Here we collect Young's modulus and phonon-limited resistivity at 300 K of 13 crystals of four elements, each value calculated with PBEsol using the unnamed code.

| crystal | structure | Young's modulus (GPa) | resistivity from phonons at 300 K (μΩ cm) |
|---|---|---|---|
| TiCuRuW | P4mm | 251.9 | 19 |
| ZrNb2MoN4 | P-6m2 | 431.6 | 51 |
| NbW2CN2 | Cm | 616.5 | 17 |
| Al3NiRhIr | P4mm | 233.8 | 12 |
| BaNaNb2O6 | P4/mmm | 266.9 | 14 |
| TaAlMoC | P-6m2 | 322.5 | 21 |
| NbVBC | R3m | 425.5 | 36 |
| ZrHfTi2N2 | Amm2 | 286.3 | 30 |
| Ti2Ta2VN5 | P-6m2 | 516.6 | 49 |
| TiNbAlC | P-6m2 | 289.5 | 22 |
| ZrHf2TaN4 | I-4m2 | 414.7 | 23 |
| In2Cu2SnSb | P-4m2 | 45.3 | 10 |
| Ta2WMoC4 | Pmm2 | 498.0 | 57 |

The Young's modulus and the phonon-limited resistivity at 300 K tend to rise together here: a higher Young's modulus usually comes with a higher phonon-limited resistivity at 300 K. Compare NbW2CN2 with ZrHfTi2N2: the Young's modulus of NbW2CN2 is higher (616.5 GPa against 286.3 GPa), and still its phonon-limited resistivity at 300 K is lower, at 17 μΩ cm against 30 μΩ cm. The Young's modulus spans from 45.3 GPa for In2Cu2SnSb to 616.5 GPa for NbW2CN2. For the 5 entries that contain nitrogen, the mean Young's modulus comes to 453.1 GPa. The other entries give 291.7 GPa.